Point defects in crystals that contain bismuth: defect formation energy and maximum shift of a host atom

We calculated the defect formation energy and maximum shift of a host atom of 11 point defects in crystals that contain bismuth with r2SCAN. The calculations were run in the unnamed plane-wave code. The results are in the table.

| crystal | crystal structure | defect | defect formation energy (eV) | max. shift of a host atom (Å) |
|---|---|---|---|---|
| Y2BiO2 | I4/mmm | Y interstitial, cell of 26 atoms | 3.69 | 0.7 |
| HfPdBi | I4mm | Bi-on-Pd antisite, cell of 27 atoms | 2.15 | 0.3 |
| LaNiBi | half-Heusler | Ni interstitial, cell of 25 atoms | 1.76 | 0.1 |
| AlGaBi2 | P3m1 | Al interstitial, cell of 37 atoms | 1.73 | 0.1 |
| PtBi2 | P31m | Bi vacancy (site 2 of 3), cell of 26 atoms | 1.14 | 0.2 |
| La3Pt3Bi4 | I-43d | Pt-on-Bi antisite, cell of 40 atoms | 0.86 | 0.2 |
| Bi2Se | P-3m1 | Se vacancy (6-fold site), cell of 35 atoms | 0.59 | 0.2 |
| BaAgBi | P6_3/mmc | Ag vacancy, cell of 23 atoms | 0.41 | 0.1 |
| Nb6BiSb | Pm-3 | Nb-on-Bi antisite, cell of 32 atoms | 0.25 | 0.0 |
| Y4Bi3Sb | Pm-3m | Sb-on-Bi antisite, cell of 32 atoms | -0.54 | 0.0 |
| CaZnBiF | P4/nmm | Ca-on-Zn antisite, cell of 32 atoms | -0.83 | 0.1 |

The highest defect formation energy belongs to the Y interstitial in Y2BiO2, with 3.69 eV. The lowest defect formation energy belongs to the Ca-on-Zn antisite in CaZnBiF, with -0.83 eV. There is a trend in the table. Crystals with a higher defect formation energy tend to have a larger maximum shift of a host atom. The Ni interstitial in LaNiBi and the Se vacancy in Bi2Se go against this trend. The defect formation energy of the Ni interstitial in LaNiBi is higher (1.76 eV against 0.59 eV). But its maximum shift of a host atom is smaller (0.1 Å against 0.2 Å).

All defects here are neutral. The energies assume that atoms are exchanged with the pure elements.